**Table of outward shift of the neighbours and maximum shift of a host atom for point defects in crystals that contain oxygen**

The table below lists outward shift of the neighbours and maximum shift of a host atom for 16 point defects in crystals that contain oxygen. All values were calculated with PET-OMat-S in UPET 0.3.1.

```
crystal,crystal structure,defect,mean outward shift of neighbours (Å),max. shift of a host atom (Å)
Ni3SO6,R3,"Ni vacancy (site 2 of 3), cell of 39 atoms",0.1,0.142
CaMo2PbO8,I-4,"Mo vacancy (site 2 of 2), cell of 23 atoms",0.5,0.775
ZnGeO3,R-3,"Zn-on-Ge antisite, cell of 40 atoms",0.1,0.156
ZnCdO2,P3m1,"Zn vacancy (site 1 of 2), cell of 31 atoms",0.2,0.271
Li2VAlO4,Pmmn,"Li-on-V antisite, cell of 32 atoms",0.1,0.246
W3MoO12,P4mm,"Mo-on-W antisite (site 3 of 3), cell of 32 atoms",0.0,0.036
GaCuW2O8,P2,"Cu-on-W antisite (6-fold site), cell of 24 atoms",0.1,0.172
Zr6P2O,C2/m,"P vacancy, cell of 26 atoms",0.0,0.123
Ba2ZrTiO6,Fm-3m,"Ba vacancy, cell of 29 atoms",0.1,0.098
ScGaO3,R32,"Sc vacancy, cell of 39 atoms",0.2,0.410
BiSbO4,C2/c,"Sb-on-Bi antisite, cell of 36 atoms",0.0,0.092
BiFeO3,R3c,"Fe vacancy, cell of 39 atoms",0.2,0.418
In2O3,Ia-3,"In vacancy (site 1 of 2), cell of 39 atoms",0.2,0.242
SrCrO3,cubic perovskite,"Cr vacancy, cell of 39 atoms",0.2,0.324
Sr2FeO3,Immm,"Fe vacancy, cell of 29 atoms",0.3,0.280
LaGaO3,R-3c,"La-on-Ga antisite, cell of 30 atoms",0.2,0.662
```

Crystals with a larger outward shift of the neighbours mostly have a larger maximum shift of a host atom as well. It is a tendency, not a strict rule. The Fe vacancy in Sr2FeO3 is one case that doesn't fit. Its outward shift of the neighbours of 0.3 Å is larger than the 0.2 Å of the La-on-Ga antisite in LaGaO3. Its maximum shift of a host atom of 0.280 Å is smaller than the 0.662 Å of the La-on-Ga antisite in LaGaO3. The Mo vacancy in CaMo2PbO8 has the largest maximum shift of a host atom in the table, at 0.775 Å. The Mo-on-W antisite in W3MoO12 has the smallest, at 0.036 Å.